## Calculated minimum direct gaps for crystals of four elements

For 6 crystals of four elements we calculated the minimum direct gaps with HSE06@PBE, using GPAW, and the results are collected in the table below. The crystal structures had been relaxed beforehand with PBEsol. Unlike the other columns, the mean atomic mass comes straight from the chemical formula and was not calculated.

| crystal | minimum direct gap (eV) | mean atomic mass (u) |
|---|---|---|
| ZnGa6SiN8 (P-42m) | 3.1 | 39 |
| Li6InAuS4 (R-3) | 2.1 | 40 |
| MgCd2HgS4 (Cm) | 2.1 | 72 |
| Ba2TaGaO6 (Fm-3m) | 5.8 | 62 |
| Mg3PbSe2S2 (Cmmm) | 2.8 | 63 |
| Y2AlGaP4 (Cm) | 1.9 | 50 |

The minimum direct gap is largest for Ba2TaGaO6 (5.8 eV) and smallest for Y2AlGaP4 (1.9 eV). Sorting the crystals by mean atomic mass gives no clear ordering of the minimum direct gap. Ba2TaGaO6 and Mg3PbSe2S2 differ little in mean atomic mass, at 62 u and 63 u, but clearly in minimum direct gap, at 5.8 eV and 2.8 eV. For the 3 crystals that contain gallium, the mean minimum direct gap comes to 3.6 eV, and for the rest it comes to 2.3 eV.